Table of Young's modulus, bulk modulus, Debye temperature and lattice parameter a for crystals of the CsCl type

Below are the Young's modulus, bulk modulus, Debye temperature and lattice parameter a of 16 crystals of the CsCl type. The calculations used PBEsol as implemented in GPAW 26.7.0.

| crystal | Young's modulus (GPa) | bulk modulus (GPa) | elastic Debye temperature (K) | a (Å) |
|---|---|---|---|---|
| LaCu | 50 | 60 | 188 | 3.5948 |
| GaRu | 268 | 230 | 436 | 2.9941 |
| LaAg | 39 | 58 | 153 | 3.7556 |
| FeRu | 275 | 250 | 454 | 2.9215 |
| InBr | 24 | 28 | 138 | 3.8687 |
| PtBi | 63 | 130 | 144 | 3.4660 |
| NiGe | 48 | 156 | 203 | 2.9303 |
| AlIr | 259 | 248 | 377 | 2.9931 |
| LiPb | 38 | 37 | 159 | 3.5068 |
| MgAu | 88 | 93 | 230 | 3.2607 |
| FeSi | 307 | 257 | 638 | 2.7449 |
| YCd | 77 | 65 | 239 | 3.6832 |
| CaHg | 59 | 42 | 194 | 3.7280 |
| ScPt | 123 | 150 | 256 | 3.2625 |
| PdSi | 85 | 176 | 271 | 3.0267 |
| VRu | 226 | 273 | 418 | 2.9749 |

Of all entries, FeSi has the highest Debye temperature (638 K) and InBr the lowest Debye temperature (138 K). Crystals with a higher Debye temperature mostly have a higher Young's modulus as well. NiGe and PtBi go against this tendency. NiGe has the higher Debye temperature (203 K against 144 K), yet its Young's modulus is lower: 48 GPa against 63 GPa. The mean Debye temperature is 436 K among the 3 crystals that contain ruthenium and 245 K among the rest.